### Mean nearest-neighbour distance, density, effective hole mass and minimum direct gap of crystals that contain strontium

SIESTA calculations with vdW-DF-C09 provided the mean nearest-neighbour distance, density, effective hole mass and minimum direct gap of the 6 crystals that contain strontium in the table.

| crystal | structure | mean nearest-neighbour distance (Å) | density (g/cm³) | hole mass (mₑ) | minimum direct gap (eV) |
|---|---|---|---|---|---|
| SrZn2P2 | P-3m1 | 2.5732 | 4.6 | 0.21 | 0.93 |
| SrZrSnPbO6 | P4/mmm | 2.2239 | 7.1 | 1.46 | 1.93 |
| Ba2SrTi3O9 | Cm | 2.0798 | 5.8 | 1.13 | 2.25 |
| Sr2PbO4 | I4/mmm | 2.2045 | 6.4 | 1.45 | 1.41 |
| SrHfSnPbO6 | P4/mmm | 2.2181 | 8.2 | 1.47 | 2.01 |
| Sr2SiO4 | I4/mmm | 2.0296 | 5.3 | 1.13 | 4.68 |

A larger mean nearest-neighbour distance tends to accompany a smaller minimum direct gap, though not in every case. Contrary to this tendency, the minimum direct gap of SrZrSnPbO6 (1.93 eV) is larger than that of Sr2PbO4 (1.41 eV), even though the mean nearest-neighbour distance of SrZrSnPbO6 (2.2239 Å) is larger than that of Sr2PbO4 (2.2045 Å). Sr2SiO4 has the largest minimum direct gap in the table, 4.68 eV. The smallest value, 0.93 eV, belongs to SrZn2P2.